# Calculated formation energy and density of crystals of three elements

This table holds the formation energy and density for 18 crystals of three elements. None of it is measured: the numbers were computed with SevenNet-l3i5, using SevenNet.

| crystal | formation energy (eV/atom) | density (g/cm³) |
|---|---|---|
| Ca2Ti2O5 (P4/mmm) | -2.89 | 3.8 |
| YScO3 (C2/m) | -3.45 | 4.3 |
| Sc4InN5 (I4/mmm) | -1.49 | 5.1 |
| TiGa3O6 (R3) | -2.03 | 5.7 |
| Cd5SeS4 (C2/m) | -0.50 | 5.9 |
| AlInO3 (Imma) | -2.20 | 6.1 |
| GaInO3 (R-3) | -1.67 | 6.7 |
| ZnRh2O4 (spinel) | -0.90 | 6.9 |
| Zr6CN5 (C2/m) | -1.61 | 7.0 |
| Cr8BC3 (P422) | -0.20 | 7.0 |
| FeTeS (Pmn2_1) | -0.29 | 7.0 |
| ThZnSe3 (Cmcm) | -1.22 | 7.3 |
| InCuSn (P3m1) | 0.11 | 7.3 |
| FeNiSn2 (P6/mmm) | -0.17 | 8.1 |
| Nb6InSn (Pm-3) | -0.09 | 8.6 |
| In4AgPt (P4/mmm) | -0.16 | 8.6 |
| In2Ni3Bi2 (C2/m) | -0.07 | 9.9 |
| Ta2Nb3C5 (P-6m2) | -0.16 | 9.9 |

The 6 crystals that contain oxygen have a mean density of 5.6 g/cm³. The others average 7.6 g/cm³. There is a rough trend in the table: a higher density mostly comes with a higher formation energy. An exception to watch for is Zr6CN5. Its density of 7.0 g/cm³ is above the 5.9 g/cm³ of Cd5SeS4, and still its formation energy (-1.61 eV/atom) is lower than that of Cd5SeS4 (-0.50 eV/atom).